### Band gaps in crystals of three elements

SIESTA calculations with PBE+U provided the band gaps of the 8 crystals of three elements in the table. The structures used here had been relaxed previously with a separate method, PBE. The mean atomic mass is not a result of the calculations. It follows from the chemical formula.

```
crystal   structure  mean atomic mass (u)  band gap (eV)
TiSiO4         Fmmm                 23.32            3.6
Zr3TiSe8       Amm2                 79.44            0.7
TiVO4        P2_1/m                 27.13            1.5
Si2CO6         C222                 18.24            6.1
HfSiO4           C2                 45.10            5.1
TiWO5            Cc                 44.53            2.1
Si2GeO6        C222                 24.98            4.5
InCu3O2          P2                 56.24            0.0
```

The table shows a tendency for the mean atomic mass and the band gap to vary in opposite directions. Contrary to this tendency, the band gap of HfSiO4 (5.1 eV) is larger than that of TiSiO4 (3.6 eV), even though the mean atomic mass of HfSiO4 (45.10 u) is higher than that of TiSiO4 (23.32 u). Although their mean atomic mass is almost equal, 45.10 u for HfSiO4 and 44.53 u for TiWO5, the two differ clearly in band gap: 5.1 eV against 2.1 eV.